The table holds 6 crystals of space group R-3m with their band gap and density, all calculated with r2SCAN using the unnamed plane-wave code.

```
crystal  band gap (eV)  density (g/cm³)
Au                0.00            18.49
NiGe              0.00             8.43
TiCo              0.00             6.68
Ba2SeO            2.10             5.47
Sr2SeO            2.38             4.81
Ca2SeO            2.11             3.76
```

As a rough rule, a higher density comes with a smaller band gap in these crystals. Sr2SeO and Ca2SeO do not fit the trend: density 4.81 g/cm³ against 3.76 g/cm³, yet band gap 2.38 eV against 2.11 eV, so the band gap of Sr2SeO is larger. Mean band gap: 2.20 eV over the 3 crystals that contain selenium, 0.00 eV over all others.